Below are the c-axis Drude plasma energy, phonon-limited resistivity at 300 K, product of resistivity and mean free path and density of states near the Fermi level of 9 elemental crystals, each obtained from a PBEsol calculation in the unnamed plane-wave code.

| crystal | c-axis Drude plasma energy (eV) | resistivity from phonons at 300 K (μΩ cm) | resistivity × mean free path (×10⁻¹⁶ Ω m²) | DOS within 0.2 eV of the Fermi level (states/eV per atom) |
|---|---|---|---|---|
| Cu (P6_3/mmc) | 8.72 | 1.95 | 6.7 | 0.315 |
| Au (I4/mmm) | 8.90 | 2.38 | 8.4 | 0.283 |
| Au (R-3m) | 8.62 | 2.86 | 8.5 | 0.291 |
| Rh (P6_3/mmc) | 8.41 | 7.15 | 4.0 | 1.445 |
| Rh (hcp) | 9.46 | 7.93 | 3.7 | 1.604 |
| Sn (I4_1/amd) | 8.55 | 9.83 | 8.3 | 0.468 |
| Pd (R-3m) | 4.86 | 14.30 | 4.6 | 2.242 |
| Pt (R-3m) | 6.35 | 15.18 | 4.3 | 1.829 |
| Pt (P6_3/mmc) | 5.00 | 16.89 | 4.5 | 1.747 |

In most cases, the product of resistivity and mean free path is smaller where the density of states near the Fermi level is higher. Pd runs against this: its density of states near the Fermi level is higher than that of Rh (P6_3/mmc) (2.242 states/eV per atom against 1.445 states/eV per atom), yet its product of resistivity and mean free path is larger (4.6 ×10⁻¹⁶ Ω m² against 4.0 ×10⁻¹⁶ Ω m²). Au (R-3m) has the largest product of resistivity and mean free path in the table (8.5 ×10⁻¹⁶ Ω m²), and Rh (hcp) has the smallest product of resistivity and mean free path (3.7 ×10⁻¹⁶ Ω m²).